## Table of electron affinity and minimum direct gap for films with (101) faces

The table lists the electron affinity and minimum direct gap of 11 films with (101) faces, calculated with PBE in VASP.

| crystal | crystal structure | film | electron affinity (eV) | minimum direct gap (eV) |
|---|---|---|---|---|
| PtS(101) | P4_2/mmc | 9.2 Å | 5.132 | 0.6 |
| Cs2SnI4Br2(101) | I4/mmm | 13.6 Å | 5.029 | 0.7 |
| Cu2HgI4(101) | I-42m | 16.7 Å | 4.433 | 0.8 |
| In2CdSe4(101) | I-42m | 5.3 Å | 4.513 | 1.3 |
| Li4WO4(101) | I4/m | 5.9 Å | 2.270 | 1.4 |
| Bi2SO2(101) | I4/mmm | 11.1 Å | 3.070 | 1.8 |
| Bi2SeO2(101) | I4/mmm | 7.5 Å | 3.041 | 1.9 |
| MgZnO2(101) | I4_1/amd | 7.7 Å | 4.048 | 1.9 |
| NaGaSe2(101) | I4/mcm | 4.9 Å | 2.553 | 2.0 |
| CaCdF4(101) | P4/mmm | 12.7 Å | 3.867 | 4.2 |
| MgF2(101) | rutile | 5.2 Å | 2.502 | 5.9 |

The electron affinity and the minimum direct gap tend to move in opposite directions: a larger electron affinity usually goes with a smaller minimum direct gap. CaCdF4(101) departs from this pattern relative to Li4WO4(101). Its electron affinity is larger, 3.867 eV against 2.270 eV, while its minimum direct gap is larger, 4.2 eV against 1.4 eV.